Poisson's ratio, elastic constant C11, elastic constant C13 and density of crystals that contain carbon

For 11 crystals that contain carbon the Poisson's ratio, elastic constant C11, elastic constant C13 and density were computed with PET-MAD-S 1.6, using UPET, and the results are listed below.

| crystal | Poisson's ratio | C11 (GPa) | C13 (GPa) | density (g/cm³) |
|---|---|---|---|---|
| Nb5CN4 (R-3m) | 0.3521 | 386.48 | 235.31 | 8.05 |
| NbMoCN (R3m) | 0.3544 | 392.96 | 206.63 | 8.24 |
| Cr2CO (P-6m2) | 0.2504 | 443.79 | 194.84 | 6.55 |
| NbVCO (P3m1) | 0.3495 | 403.50 | 162.04 | 7.08 |
| TiWSiC (R3m) | 0.2942 | 297.21 | 156.83 | 8.76 |
| Hf2MoCN2 (P3m1) | 0.2798 | 394.64 | 147.72 | 11.96 |
| Nb2VCN2 (I4/mmm) | 0.3136 | 423.16 | 106.42 | 7.32 |
| TiVCN (P4/mmm) | 0.2503 | 448.42 | 106.35 | 5.56 |
| TiNbAlC (P-6m2) | 0.1932 | 312.93 | 96.07 | 5.29 |
| Hf8C5 (R-3m) | 0.1677 | 322.33 | 50.15 | 12.54 |
| BaCd2TeC (P3m1) | 0.2792 | 77.64 | 35.82 | 6.42 |

The Poisson's ratio is highest for NbMoCN, with 0.3544, and lowest for Hf8C5, with 0.1677. In most cases, a crystal whose Poisson's ratio is higher also has an elastic constant C13 that is higher. The trend does not hold everywhere. Nb2VCN2 has a higher Poisson's ratio than Cr2CO (0.3136 vs. 0.2504), and still its elastic constant C13 (106.42 GPa) is lower than that of Cr2CO (194.84 GPa). Hf2MoCN2 and BaCd2TeC almost match in Poisson's ratio (0.2798, 0.2792), and still the elastic constant C13 separates them clearly (147.72 GPa, 35.82 GPa). The mean Poisson's ratio is 0.3126 for the 5 crystals that contain niobium and 0.2536 for all the others.